# Results for crystals that contain indium: maximum zone-centre phonon frequency without LO shift and effective electron mass

The following table contains calculated values of the maximum zone-centre phonon frequency without LO shift and effective electron mass for 11 crystals that contain indium. The calculations were performed in VASP 6.6.1 with PBEsol.

| crystal | structure | max. phonon at Γ, no LO shift (cm⁻¹) | electron mass (mₑ) |
|---|---|---|---|
| ScInN2 | P-4m2 | 588.06 | 0.267 |
| Al2In3SbAs4 | Cm | 340.57 | 0.029 |
| ScInO3 | C2/m | 648.96 | 0.407 |
| LiInS2 | P3m1 | 420.46 | 0.174 |
| AlIn2P3 | P3m1 | 425.63 | 0.099 |
| AlInO3 | R-3 | 667.49 | 0.269 |
| ScAlIn2N4 | P2/m | 635.14 | 0.160 |
| Al2GaInO6 | R3 | 677.94 | 0.307 |
| YInO3 | R3c | 580.02 | 0.376 |
| AlIn4As2P3 | Cm | 408.17 | 0.051 |
| Ga2In3P5 | I-4m2 | 352.79 | 0.071 |

The maximum zone-centre phonon frequency without LO shift ranges from 340.57 cm⁻¹ for Al2In3SbAs4 to 677.94 cm⁻¹ for Al2GaInO6. In general, crystals with a larger effective electron mass also have a higher maximum zone-centre phonon frequency without LO shift, although the relation is not strict.

The tendency is not followed by ScInO3 and Al2GaInO6. Here ScInO3 has the larger effective electron mass, 0.407 mₑ compared with 0.307 mₑ, while its maximum zone-centre phonon frequency without LO shift of 648.96 cm⁻¹ is lower than the value of 677.94 cm⁻¹ for Al2GaInO6. Averaged over the 4 crystals that contain oxygen, the maximum zone-centre phonon frequency without LO shift is 643.60 cm⁻¹. For the others, the average is 452.97 cm⁻¹.